### Calculated elastic constant C12, elastic constant C11 and elastic constant C13 for crystals with the rutile structure

Here you will find 9 crystals with the rutile structure, each with its elastic constant C12, elastic constant C11 and elastic constant C13 as calculated in VASP at the PBEsol level.

```
crystal,C12 (GPa),C11 (GPa),C13 (GPa)
HgH2,14,17.87,10.28
MgF2,92,136.21,64.43
PbO2,126,125.09,116.34
ZrO2,183,254.52,150.00
TiO2,198,275.24,160.95
SiO2,201,424.51,184.74
HfO2,202,284.08,157.58
NbO2,256,337.92,187.86
RuO2,271,314.18,217.29
```

The highest elastic constant C12 belongs to RuO2, and the lowest to HgH2. As a rule, the elastic constant C12 and the elastic constant C13 go up together here, though not in every case. HfO2 and TiO2 go against this: HfO2 has an elastic constant C12 of 202 GPa and TiO2 one of 198 GPa, but the elastic constant C13 is 157.58 GPa for HfO2 and 160.95 GPa for TiO2, so that of HfO2 is lower. The series TiO2 198 GPa, ZrO2 183 GPa, HfO2 202 GPa shows no steady trend in the elastic constant C12 down the group.